We calculated the maximum atomic spin moment and gap between filled and empty levels of 9 phosphorus-doped crystals that contain oxygen with PBE in VASP 6.6.1. The results are collected in the table.

| crystal | crystal structure | defect | max. spin moment of an atom (μB) | gap between filled and empty levels (eV) |
|---|---|---|---|---|
| Na2LiRh3O6 | C2/m | P-doped, cell of 36 atoms | 0.150 | 0.030 |
| LiCoO2 | R-3m | P-doped, cell of 28 atoms | 0.196 | 0.000 |
| TeO2 | P4_32_12 | P-doped, cell of 24 atoms | 0.311 | 0.064 |
| Sr2HfTiO6 | I4/m | P-doped, cell of 40 atoms | 0.314 | 0.644 |
| BaTiO3 | Amm2 | P-doped, cell of 30 atoms | 0.329 | 0.782 |
| TiO2 | P3_121 | P-doped, cell of 27 atoms | 0.340 | 0.721 |
| ScInSiGeO7 | P1 | P-doped, cell of 33 atoms | 0.340 | 0.889 |
| ZrHfTi2O8 | Pmm2 | P-doped, cell of 24 atoms | 0.342 | 0.766 |
| HfSiO4 | I4_1/amd | P-doped, cell of 36 atoms | 0.354 | 0.713 |

Among these crystals, the maximum atomic spin moment is largest for P-doped HfSiO4, at 0.354 μB, and smallest for P-doped Na2LiRh3O6, at 0.150 μB. Crystals with a larger maximum atomic spin moment mostly have a larger gap between filled and empty levels as well. P-doped HfSiO4 and P-doped BaTiO3 run against this tendency. The maximum atomic spin moment is 0.354 μB for P-doped HfSiO4 and 0.329 μB for P-doped BaTiO3, but the gap between filled and empty levels of P-doped HfSiO4, 0.713 eV, is smaller than that of P-doped BaTiO3, 0.782 eV. Although the maximum atomic spin moment of P-doped TeO2 (0.311 μB) is close to that of P-doped Sr2HfTiO6 (0.314 μB), their gap between filled and empty levels differs clearly: 0.064 eV against 0.644 eV.